### Results for crystals of space group Pc: Young's modulus, mean nearest-neighbour distance and transverse speed of sound

The following table holds calculated Young's modulus, mean nearest-neighbour distance and transverse speed of sound for 15 crystals of space group Pc. The calculations used PET-OMAD-S and were run in UPET.

<table>
<tr><th>crystal</th><th>Young's modulus (GPa)</th><th>mean nearest-neighbour distance (Å)</th><th>transverse speed of sound (km/s)</th></tr>
<tr><td>Hg2BiSbAs2</td><td>24</td><td>2.827</td><td>1.0</td></tr>
<tr><td>Cd2Pb2TeSe2S</td><td>28</td><td>2.796</td><td>1.1</td></tr>
<tr><td>GeSeS</td><td>31</td><td>2.281</td><td>1.8</td></tr>
<tr><td>Cd2Sn2AsP3</td><td>69</td><td>2.516</td><td>2.3</td></tr>
<tr><td>AlGaSbAs</td><td>79</td><td>2.502</td><td>2.6</td></tr>
<tr><td>HfTiS4</td><td>97</td><td>2.438</td><td>2.7</td></tr>
<tr><td>TaNbBi2</td><td>114</td><td>2.843</td><td>1.8</td></tr>
<tr><td>TaNbSb2</td><td>170</td><td>2.768</td><td>2.5</td></tr>
<tr><td>Mg2SiSnN4</td><td>196</td><td>1.870</td><td>4.2</td></tr>
<tr><td>Mg2SiGeN4</td><td>233</td><td>1.859</td><td>4.9</td></tr>
<tr><td>HfWO4</td><td>237</td><td>2.037</td><td>2.8</td></tr>
<tr><td>Ta2AsP</td><td>255</td><td>2.537</td><td>2.9</td></tr>
<tr><td>TaNbP2</td><td>258</td><td>2.512</td><td>3.4</td></tr>
<tr><td>VMo3C2</td><td>349</td><td>2.051</td><td>4.0</td></tr>
<tr><td>TaNbN2</td><td>481</td><td>2.204</td><td>4.1</td></tr>
</table>

On the whole, a higher transverse speed of sound goes with a higher Young's modulus. Mg2SiSnN4 and Ta2AsP go against this tendency: Mg2SiSnN4 has the higher transverse speed of sound of the two (4.2 km/s against 2.9 km/s), yet its Young's modulus, 196 GPa, is lower than that of Ta2AsP, 255 GPa. Of the crystals in the table, TaNbN2 has the highest Young's modulus, 481 GPa, and Hg2BiSbAs2 the lowest Young's modulus, 24 GPa. Taking the 3 crystals that contain nitrogen as a group, their mean Young's modulus is 303 GPa, against 143 GPa for all others.